Here we collect the lattice parameter c and density of 19 crystals of space group R3 that contain hydrogen. The values come from calculations with PBEsol, run in VASP.

| crystal | c (Å) | density (g/cm³) |
|---|---|---|
| TaNbH2O6 | 14.298 | 6.93 |
| LiTaNbHO6 | 14.106 | 6.55 |
| TiWH2O6 | 13.930 | 6.48 |
| LiNb2HO6 | 14.163 | 5.01 |
| V2AgHO6 | 15.800 | 4.89 |
| Sr3Ga3SiGe2H3 | 14.591 | 4.87 |
| V2CuHO6 | 14.117 | 4.80 |
| Ca3Ga3GeSn2H3 | 14.323 | 4.75 |
| Ca3Ga3Ge2SnH3 | 14.165 | 4.62 |
| Ba2SrAl3Ge3H3 | 15.046 | 4.59 |
| Sr3Ga3Si2GeH3 | 14.574 | 4.58 |
| Ba3Al3SiGe2H3 | 15.257 | 4.51 |
| BaSr2Al3Ge3H3 | 14.795 | 4.38 |
| NaNb2HO6 | 14.372 | 4.29 |
| Ba3Al3Si2GeH3 | 15.238 | 4.23 |
| LiV2HO6 | 14.478 | 3.66 |
| BaSr2Al3Si3H3 | 14.701 | 3.49 |
| NaV2HO6 | 16.371 | 3.42 |
| KV2HO6 | 18.629 | 3.19 |

Crystals with a larger lattice parameter c mostly have a lower density. V2AgHO6 and NaNb2HO6 go against this trend. V2AgHO6 has the larger lattice parameter c of the two, 15.800 Å against 14.372 Å. Yet its density is higher: 4.89 g/cm³ against 4.29 g/cm³. Calculations of this kind cannot tell whether each crystal can be made. Some of them are known only on paper.